Calculated maximum zone-centre phonon frequency without LO shift, elastic constant C11 and elastic constant C44 of crystals of four elements

Calculations with SevenNet-0+D3(BJ) in SevenNet gave the maximum zone-centre phonon frequency without LO shift, elastic constant C11 and elastic constant C44 shown here. The set covers 8 crystals of four elements.

```
crystal            max. phonon at Γ, no LO shift (cm⁻¹)  C11 (GPa)  C44 (GPa)
LuTlAsCl (R3m)                                      199         61       12.0
KNa4AgSb2 (R-3m)                                    204         43        2.7
KNa4LiSb2 (R-3m)                                    387         37        7.4
Mg2Zn2CdO5 (R3m)                                    614        173       23.9
ScGa2InO6 (R3)                                      639        302       66.6
ScGa6InN8 (R-3m)                                    656        341       85.7
LuGa2InO6 (P-3m1)                                   676        250       87.8
Y4Zr3HfO14 (R-3m)                                   784        275       89.8
```

A higher elastic constant C11 usually goes with a higher elastic constant C44 in this table. The trend fails for ScGa2InO6 against LuGa2InO6. Elastic constant C11: 302 GPa and 250 GPa. Elastic constant C44: 66.6 GPa and 87.8 GPa. The elastic constant C44 of ScGa2InO6 is lower despite the higher elastic constant C11. Whether each crystal can be made is not known from these calculations. Some are paper structures only.